**Calculated elastic constant C13, elastic constant C33, Debye temperature and bulk modulus of crystals of space group I-4m2**

This table gathers calculated values of the elastic constant C13, elastic constant C33, Debye temperature and bulk modulus for 18 crystals of space group I-4m2. All of them come from PBE calculations run in CP2K.

| crystal | C13 (GPa) | C33 (GPa) | elastic Debye temperature (K) | bulk modulus (GPa) |
|---|---|---|---|---|
| Cd3Se2S | 42 | 59.79 | 192.32 | 48 |
| In3SbP2 | 38 | 71.65 | 242.31 | 50 |
| In3AsN2 | 73 | 99.82 | 259.56 | 85 |
| Zn3Se2S | 48 | 84.44 | 289.75 | 61 |
| ZrHfS4 | 24 | 42.00 | 293.96 | 54 |
| Al3SbAs2 | 43 | 92.00 | 345.82 | 59 |
| ZrHfO4 | 139 | 223.16 | 353.33 | 181 |
| LaTaGe2O8 | 108 | 387.19 | 444.34 | 161 |
| SiGe | 45 | 128.67 | 447.48 | 73 |
| GeSnO4 | 102 | 200.06 | 452.65 | 134 |
| ZrGeO4 | 121 | 230.94 | 460.35 | 160 |
| Al3AsP2 | 55 | 117.77 | 481.72 | 76 |
| Ga2InN3 | 119 | 216.37 | 500.70 | 150 |
| ZrHfTiSiO8 | 136 | 411.66 | 523.67 | 198 |
| AlB2As3 | 57 | 202.05 | 525.86 | 99 |
| SiGeO4 | 130 | 283.06 | 736.65 | 186 |
| AlB2P3 | 69 | 262.68 | 799.85 | 124 |
| AlB2N3 | 154 | 585.37 | 1367.97 | 284 |

As a broad tendency, the crystals with a higher elastic constant C33 are also the ones with a higher Debye temperature, though not in every case. The tendency does not hold for LaTaGe2O8 and AlB2As3. Here the crystal with the higher elastic constant C33 is LaTaGe2O8 (387.19 GPa against 202.05 GPa), but the Debye temperature of LaTaGe2O8 (444.34 K) is lower than that of AlB2As3 (525.86 K). For the 3 entries that contain boron, the Debye temperature averages 897.89 K, compared with 401.64 K for all other entries. Among all entries, AlB2N3 shows the highest Debye temperature and Cd3Se2S the lowest Debye temperature, with values of 1367.97 K and 192.32 K respectively.